### Table: band gap, mean nearest-neighbour distance and entropy at 298 K for crystals of space group P-4m2

Here we have 14 crystals of space group P-4m2. For each one the table gives the band gap, mean nearest-neighbour distance and entropy at 298 K. These are calculated values, from PBEsol runs in Quantum ESPRESSO.

\begin{tabular}{lrrr}
\hline
crystal & band gap (eV) & mean nearest-neighbour distance (Å) & entropy at 298 K (J/(K·mol of atoms)) \\
\hline
Na2MgZnAs2 & 0.520 & 2.750 & 35.3 \\
GaInSb2 & 0.000 & 2.703 & 41.7 \\
ZnCdTe2 & 0.827 & 2.685 & 44.3 \\
Li2ZnCdAs2 & 0.214 & 2.605 & 32.3 \\
Li2MgZnAs2 & 1.008 & 2.596 & 28.4 \\
Ga2AsP & 1.038 & 2.387 & 29.6 \\
Si3Ge & 0.247 & 2.366 & 22.6 \\
Si7Ge & 0.415 & 2.359 & 21.0 \\
In2PN & 0.000 & 2.291 & 28.5 \\
ZnBeS2 & 2.931 & 2.170 & 22.1 \\
Ga2AsN & 0.000 & 2.133 & 26.2 \\
Zn2SeO & 0.000 & 2.128 & 30.8 \\
Ga2PN & 0.000 & 2.099 & 22.3 \\
Al2PN & 0.000 & 2.059 & 16.9 \\
\hline
\end{tabular}

Which crystal has the highest entropy at 298 K? It is ZnCdTe2, at 44.3 J/(K·mol of atoms). The lowest belongs to Al2PN, at 16.9 J/(K·mol of atoms). The entropy at 298 K and the mean nearest-neighbour distance tend to rise together in this table. A crystal with a higher entropy at 298 K will most often have a larger mean nearest-neighbour distance. A few may break the pattern. Here is a case that breaks the rule. Zn2SeO has an entropy at 298 K of 30.8 J/(K·mol of atoms), Si3Ge one of 22.6 J/(K·mol of atoms). So the entropy at 298 K is higher for Zn2SeO. Its mean nearest-neighbour distance is 2.128 Å, though, and that is smaller than 2.366 Å for Si3Ge. Here is a simple series: Al2PN 16.9 J/(K·mol of atoms), Ga2PN 22.3 J/(K·mol of atoms), In2PN 28.5 J/(K·mol of atoms). Going down the group, the entropy at 298 K increases every time.

A known pattern: band gaps from PBEsol are mostly smaller than measured.